### Silicon-doped crystals: change in volume per atom and maximum gap near the Fermi level

We compute the change in volume per atom and maximum gap near the Fermi level of 19 silicon-doped crystals with r2SCAN, using the unnamed code, and collect the results in the table.

| crystal | crystal structure | defect | change in volume (%) | max. gap near the Fermi level (eV) |
|---|---|---|---|---|
| NbGa2SbO8 | Cm | Si-doped, cell of 48 atoms | −0.52 | 2.39 |
| BaLaAlS4 | P2_1/m | Si-doped, cell of 28 atoms | −1.12 | 2.20 |
| Ta2O5 | Cmmm | Si-doped, cell of 28 atoms | 2.81 | 1.97 |
| Ga2InP3 | I-4m2 | Si-doped, cell of 30 atoms | −2.05 | 1.80 |
| Al7GaAs8 | P-4m2 | Si-doped, cell of 32 atoms | −0.45 | 1.69 |
| ZnTe | wurtzite | Si-doped, cell of 36 atoms | −1.62 | 1.68 |
| Ga2AsP | Pmn2_1 | Si-doped, cell of 32 atoms | 0.49 | 1.43 |
| Ga3As2P | I-4m2 | Si-doped, cell of 30 atoms | −0.20 | 1.39 |
| Ge3C5 | P-43m | Si-doped, cell of 64 atoms | −0.43 | 1.34 |
| InB2N3 | Cmc2_1 | Si-doped, cell of 48 atoms | 2.13 | 0.88 |
| SnO2 | Pbcn | Si-doped, cell of 24 atoms | 7.19 | 0.73 |
| Ga7InAs8 | Cm | Si-doped, cell of 32 atoms | −0.27 | 0.73 |
| Cu2ZnSnS4 | I-4 | Si-doped, cell of 40 atoms | −1.98 | 0.66 |
| InCdSbTe | R3m | Si-doped, cell of 28 atoms | −1.94 | 0.55 |
| MoO3 | P2_1/c | Si-doped, cell of 32 atoms | −3.67 | 0.55 |
| Al2PN | R3m | Si-doped, cell of 52 atoms | −0.59 | 0.50 |
| Al6Ge5 | R-3c | Si-doped, cell of 44 atoms | −0.12 | 0.46 |
| YSc5In2N8 | R3m | Si-doped, cell of 48 atoms | 3.96 | 0.30 |
| Ge | P6_3/mmc | Si-doped, cell of 32 atoms | −0.44 | 0.29 |

We find no clear link between the change in volume per atom and the maximum gap near the Fermi level in this set. The table places Si-doped SnO2 at the top in change in volume per atom, with 7.19 %, and Si-doped MoO3 at the bottom, with −3.67 %.